What follows is a table of 11 crystals that contain tungsten. For each, the Poisson's ratio, formation energy, mean nearest-neighbour distance and density of states near the Fermi level come from calculations with PBEsol, carried out in VASP 6.6.1.

| crystal | structure | Poisson's ratio | formation energy (eV/atom) | mean nearest-neighbour distance (Å) | DOS within 0.2 eV of the Fermi level (states/eV per atom) |
|---|---|---|---|---|---|
| TaW2 | I4/mmm | 0.30 | -0.114 | 2.7445 | 0.4 |
| NiRuWMo | Pmm2 | 0.33 | 0.036 | 2.6367 | 0.9 |
| HfW2C3 | P-3m1 | 0.27 | -0.269 | 2.1936 | 0.4 |
| Ru2WMo | P4/mmm | 0.32 | 0.063 | 2.7227 | 1.0 |
| Ta2W3CN4 | P-6m2 | 0.29 | -0.560 | 2.1805 | 0.4 |
| TaW | CsCl type | 0.36 | -0.098 | 2.7794 | 0.7 |
| WMoSi2Ge2 | P4/mmm | 0.18 | -0.314 | 2.6248 | 0.1 |
| TaNbW2 | Pmmm | 0.36 | -0.062 | 2.7724 | 0.7 |
| TiWC | P3m1 | 0.29 | -0.516 | 2.1038 | 0.3 |
| Nb3Al2W3 | R32 | 0.30 | -0.124 | 2.5930 | 0.9 |
| NbW4 | I4/mmm | 0.30 | -0.051 | 2.7362 | 0.3 |

NiRuWMo and WMoSi2Ge2 are a near match in mean nearest-neighbour distance (2.6367 Å and 2.6248 Å) but not in Poisson's ratio, which is 0.33 for NiRuWMo and 0.18 for WMoSi2Ge2. Crystals with a larger mean nearest-neighbour distance tend to have a higher Poisson's ratio as well. The tendency does not hold everywhere. Compared with NiRuWMo, TaW2 has a larger mean nearest-neighbour distance (2.7445 Å against 2.6367 Å) but a lower Poisson's ratio (0.30 against 0.33). Likewise, when WMoSi2Ge2 is compared with Ta2W3CN4, the mean nearest-neighbour distance is larger for WMoSi2Ge2 (2.6248 Å, against 2.1805 Å for Ta2W3CN4), but the Poisson's ratio of WMoSi2Ge2 is lower than that of Ta2W3CN4, with 0.18 against 0.29. Of the crystals in the table, 4 contain tantalum. Their mean Poisson's ratio is 0.33, against 0.28 for the others.